**Ionisation energy, minimum direct gap and electron affinity of single layers**

We calculated the ionisation energy, minimum direct gap and electron affinity of 13 single layers at the PBE+D3 level with CP2K. The values are listed in the table below. The atomic positions and cell parameters used were those obtained from a previous PBE+D3(BJ) relaxation.

| crystal | ionisation energy (eV) | minimum direct gap (eV) | electron affinity (eV) |
|---|---|---|---|
| Mg2Br3Cl | 7.32 | 4.981 | 2.340 |
| ZnCdBr4 | 7.23 | 3.383 | 3.856 |
| SnO | 5.36 | 3.212 | 2.370 |
| PbI2 | 6.40 | 2.930 | 3.823 |
| GaS | 6.33 | 2.633 | 3.795 |
| As2S3 | 5.53 | 2.287 | 3.484 |
| SiGe5P6 | 5.90 | 1.872 | 4.202 |
| GeP | 5.87 | 1.827 | 4.187 |
| InTe | 5.47 | 1.692 | 3.826 |
| Bi2Te3 | 5.25 | 1.300 | 4.190 |
| SnSe2 | 5.98 | 1.121 | 5.236 |
| Bi2Sb4Te3Se6 | 5.42 | 1.103 | 4.629 |
| InCuP2Se6 | 5.04 | 0.519 | 4.525 |

As a rule, though not in every case, the electron affinity is smaller for crystals whose minimum direct gap is larger. A comparison of ZnCdBr4 and As2S3 runs against this tendency. ZnCdBr4 has the larger minimum direct gap of the two (3.383 eV against 2.287 eV), while its electron affinity (3.856 eV) is larger than that of As2S3 (3.484 eV). A mean minimum direct gap of 0.914 eV is found for the 3 crystals that contain selenium, and a mean of 2.612 eV for all others.